Calculated densities of crystals that contain iron

The table lists the densities of 15 crystals that contain iron, calculated with LDA in VASP 6.6.1. Only the chemical formula is needed for the mean atomic mass, so it is not a result of the calculations.

| crystal | mean atomic mass (u) | density (g/cm³) |
|---|---|---|
| FePt (P4/mmm) | 125 | 15.98 |
| FePbO3 (cubic perovskite) | 62 | 9.68 |
| FeCo (CsCl type) | 57 | 9.06 |
| Fe3Ge (Cu3Au type) | 60 | 9.00 |
| AlFe3 (Cu3Au type) | 49 | 7.32 |
| TiFe (CsCl type) | 52 | 7.17 |
| FeSi (P2_13) | 42 | 6.67 |
| Fe2O3 (R-3c) | 32 | 6.46 |
| AlFe (CsCl type) | 41 | 6.15 |
| FeP2 (Pnnm) | 39 | 5.40 |
| FeS2 (Pa-3) | 40 | 5.39 |
| FeB4 (Pnnm) | 20 | 4.78 |
| Be3Fe (Cu3Au type) | 21 | 4.31 |
| LiFeP (P4/nmm) | 31 | 4.15 |
| BaAl9Fe2 (P6/mmm) | 41 | 3.93 |

In this set, BaAl9Fe2 has the lowest density, 3.93 g/cm³, and FePt the highest, 15.98 g/cm³. As a tendency, the density is higher for the crystals with a higher mean atomic mass. BaAl9Fe2 and Fe2O3 run against this tendency. The mean atomic mass is 41 u for BaAl9Fe2 and 32 u for Fe2O3, but the density of BaAl9Fe2, 3.93 g/cm³, is lower than that of Fe2O3, 6.46 g/cm³. The lower density of BaAl9Fe2 comes from its volume per atom of 17.3 Å³, compared with 8.2 Å³ for Fe2O3. This outweighs its heavier atoms. FeB4 and LiFeP form another exception. Although LiFeP has the higher mean atomic mass of the two, at 31 u compared with 20 u, its density of 4.15 g/cm³ is lower than the 4.78 g/cm³ of FeB4. Despite heavier atoms, LiFeP is less dense than FeB4. The reason is the larger volume per atom in LiFeP: 12.5 Å³, against 6.9 Å³.